### Table of transverse speed of sound, elastic constant C33 and longitudinal speed of sound for crystals that contain aluminium

For 14 crystals that contain aluminium I give here the transverse speed of sound, elastic constant C33 and longitudinal speed of sound. The values come from my own calculations with SevenNet-l3i5, run in SevenNet.

| crystal | structure | transverse speed of sound (km/s) | C33 (GPa) | longitudinal speed of sound (km/s) |
|---|---|---|---|---|
| Cs4NbAlBr12 | R-3m | 0.90 | 10 | 1.73 |
| AlGa4InAs6 | P3m1 | 2.38 | 106 | 4.35 |
| AlCoNiRe | P4mm | 2.57 | 312 | 5.78 |
| Al2In4As3P3 | P3m1 | 2.60 | 110 | 4.74 |
| AlInS3 | R32 | 2.70 | 130 | 5.57 |
| AlNi5As | P4/mmm | 2.71 | 214 | 5.79 |
| Ta2Al3Co | R-3m | 2.85 | 326 | 5.36 |
| Mg3Al2S6 | R3 | 3.02 | 68 | 5.55 |
| Zn2AlInO5 | P6_3/mmc | 3.09 | 268 | 6.39 |
| GaAlP2 | P4/mmm | 3.30 | 193 | 6.14 |
| LuAlGa2O6 | R3 | 3.30 | 262 | 6.35 |
| Ba2TaAlO6 | P4/mmm | 3.67 | 196 | 6.22 |
| LuAl3O6 | R3 | 4.11 | 304 | 7.37 |
| NaAlO2 | R-3m | 5.00 | 275 | 8.59 |

On the whole, the longitudinal speed of sound is higher where the transverse speed of sound is higher. The tendency does not hold for Ta2Al3Co and AlCoNiRe: with 2.85 km/s the transverse speed of sound of Ta2Al3Co is higher than the 2.57 km/s of AlCoNiRe, while the longitudinal speed of sound of Ta2Al3Co, 5.36 km/s, is lower than that of AlCoNiRe, 5.78 km/s. Taking only the 5 crystals that contain oxygen, I get a mean longitudinal speed of sound of 6.98 km/s. For the rest the mean is 5.00 km/s. No crystal here exceeds the longitudinal speed of sound of NaAlO2, which is 8.59 km/s, and none falls below that of Cs4NbAlBr12, which is 1.73 km/s.